### Computed minimum direct gap and electron affinity for films with (11-20) faces

Here we report calculated minimum direct gap and electron affinity for 11 films with (11-20) faces. All values come from LDA calculations run in Quantum ESPRESSO. The crystal structures had been relaxed with r2SCAN before these calculations.

```
crystal          crystal structure    film  minimum direct gap (eV)  electron affinity (eV)
CsClO3(11-20)                  R3m  12.7 Å                     5.24                   1.359
KBrO3(11-20)                   R3m  17.8 Å                     3.89                   2.793
MgScGaO4(11-20)                R3m   4.9 Å                     3.04                   2.910
Mg3Se2S(11-20)                P3m1   6.2 Å                     2.59                   3.553
Zn2BeS3(11-20)                P3m1   5.5 Å                     2.54                   4.067
Al3AsPN(11-20)                P3m1   3.7 Å                     1.61                   4.119
AlInAsP(11-20)                P3m1   8.2 Å                     1.59                   4.056
ZnHgTeSe(11-20)                R3m   6.5 Å                     0.87                   4.652
Cs2O(11-20)                   R-3m  12.4 Å                     0.80                   1.745
HgCdTe2(11-20)                P3m1  11.5 Å                     0.79                   4.550
GaHgSbTe(11-20)                R3m   6.6 Å                     0.63                   4.805
```

Crystals with a larger minimum direct gap mostly show a smaller electron affinity, although not every pair need follow this. Compare Zn2BeS3(11-20) and Cs2O(11-20). Zn2BeS3(11-20) has the larger minimum direct gap, 2.54 eV against 0.80 eV, yet the electron affinity of Zn2BeS3(11-20), at 4.067 eV, is larger than the 1.745 eV of Cs2O(11-20). CsClO3(11-20) has the largest minimum direct gap in the table, at 5.24 eV, and GaHgSbTe(11-20) has the smallest minimum direct gap, at 0.63 eV.